Calculated formation energy, longitudinal speed of sound and elastic constant C44 of crystals of two elements

For 13 crystals of two elements, we report the formation energy, longitudinal speed of sound and elastic constant C44 as obtained from calculations with SevenNet-0, run in SevenNet 0.13.0.

| crystal | formation energy (eV/atom) | longitudinal speed of sound (km/s) | C44 (GPa) |
|---|---|---|---|
| TaAg4 (I4/m) | 0.3175 | 3.468 | 33.77 |
| LiHf5 (P-62m) | 0.1400 | 3.090 | 17.32 |
| Ti2V (P-6m2) | 0.0936 | 5.200 | 11.11 |
| Ta7In (Im-3m) | 0.0872 | 3.643 | 18.07 |
| FeCo4 (I4/mmm) | 0.0184 | 5.573 | 123.68 |
| CoMo2 (I4/mcm) | −0.0339 | 5.347 | 34.96 |
| Ta3Au (Pm-3n) | −0.0673 | 3.884 | 30.38 |
| NiPt (P4/mmm) | −0.1072 | 4.594 | 98.21 |
| Mg2Sn (antifluorite) | −0.1851 | 4.037 | 17.35 |
| Al2Cu (antifluorite) | −0.1979 | 6.010 | 31.36 |
| TiMo (CsCl type) | −0.3661 | 5.631 | 30.55 |
| NbC (rock salt) | −0.5204 | 7.905 | 96.62 |
| HfN (rock salt) | −1.7845 | 5.438 | 64.78 |

As a rule, though not without exceptions, the crystals whose formation energy is higher are those whose longitudinal speed of sound is lower. One departure from this trend is FeCo4: its formation energy of 0.0184 eV/atom is higher than that of Mg2Sn (−0.1851 eV/atom), yet its longitudinal speed of sound, 5.573 km/s, is higher than the 4.037 km/s of Mg2Sn. Among the crystals listed, the highest longitudinal speed of sound belongs to NbC (7.905 km/s) and the lowest longitudinal speed of sound to LiHf5 (3.090 km/s).